Calculated work function, density of states near the Fermi level and surface energy across films that contain nickel

Calculations with PBEsol in Quantum ESPRESSO 7.5 supply the work function, density of states near the Fermi level and surface energy of 12 films that contain nickel, which the following table sets side by side.

```
crystal            crystal structure   film  work function (eV)  DOS within 0.2 eV of the Fermi level (states/eV per atom)  surface energy (J/m²)
NiSe(11-20)                      R3m  9.8 Å               5.000                                                        0.5                    0.7
NiCu2Pt(010)                    C2/m  7.9 Å               4.848                                                        1.0                    2.3
NiPd2RuGe2(001)                P-4m2  6.4 Å               4.787                                                        1.1                    1.4
Co2NiSi6(11-20)                P-3m1  3.8 Å               4.783                                                        0.5                    1.8
CoNiSi2(100)                  Pmn2_1  9.4 Å               4.776                                                        0.4                    2.3
NiSiGe(110)             half-Heusler  7.8 Å               4.733                                                        0.3                    1.1
FeCo2NiB2(110)                  Fmm2  7.2 Å               4.708                                                        0.9                    2.8
CoNiSiGe(001)                   P2_1  9.0 Å               4.695                                                        0.6                    1.7
VNiP(110)               half-Heusler  7.6 Å               4.564                                                        1.1                    1.6
FeNi(11-20)                     R-3m  8.7 Å               4.410                                                        1.0                    2.7
Mg2ZnNiSn2(11-20)                R3m  4.4 Å               4.024                                                        0.6                    0.9
LaNiSi2(001)                    Cmcm  4.1 Å               3.707                                                        0.8                    1.5
```

The largest work function belongs to NiSe(11-20) (5.000 eV) and the smallest to LaNiSi2(001) (3.707 eV). We find no obvious pattern linking the density of states near the Fermi level to the work function across the table.